# Crystals that contain selenium and their calculated elastic constant C44, elastic constant C13 and transverse speed of sound

We calculated the elastic constant C44, elastic constant C13 and transverse speed of sound of 8 crystals that contain selenium with PET-OMAD-S, using UPET 0.3.1, and the results are collected in the following table.

```
crystal      structure  C44 (GPa)  C13 (GPa)  transverse speed of sound (km/s)
Hg5TeSe4         I-4m2         18         43                               1.2
Pd2TeSe          P-6m2         10         98                               1.2
Hg5SeS4          I-4m2         21         51                               1.3
Sb3Se8             R-3         26         28                               1.6
GaAg2BSe4          I-4         16         57                               1.7
NaBiSe2           R-3m         24         23                               1.9
Mg3Cd2Se2S3        R3m         13         38                               2.0
Zn3Be3Se5S        P3m1         32         37                               2.8
```

The elastic constant C13 is highest for Pd2TeSe (98 GPa) and lowest for NaBiSe2 (23 GPa). Crystals with a higher elastic constant C44 tend to have a lower elastic constant C13. An exception is Hg5SeS4: its elastic constant C44 (21 GPa) is higher than that of Mg3Cd2Se2S3 (13 GPa), yet its elastic constant C13 (51 GPa) is higher than that of Mg3Cd2Se2S3 (38 GPa).